Minimum direct gaps in crystals that contain sulfur

The minimum direct gaps shown here were calculated for 6 crystals that contain sulfur with GPAW at the r2SCAN level. Structure relaxation had been done beforehand with PBE+D3(BJ). The mean atomic masses were not computed but derived from the formulas.

```
crystal   structure  minimum direct gap (eV)  mean atomic mass (u)
WTeS            R3m                    1.592                114.50
Ga4Se3S        P3m1                    1.450                 68.48
W2Se3S         P2/m                    1.304                106.11
SnSeS          C2/m                    1.261                 76.58
GaInSeS       P-3m1                    1.032                 73.89
Zn3In2S6       P3m1                    0.373                 56.19
```

WTeS and Zn3In2S6 mark the two ends of the range in minimum direct gap, with 1.592 eV and 0.373 eV. Crystals with larger minimum direct gaps mostly have higher mean atomic masses as well. Compare Ga4Se3S and SnSeS. With 1.450 eV, the minimum direct gap of Ga4Se3S is larger than the 1.261 eV of SnSeS, yet its mean atomic mass, 68.48 u, is lower than 76.58 u.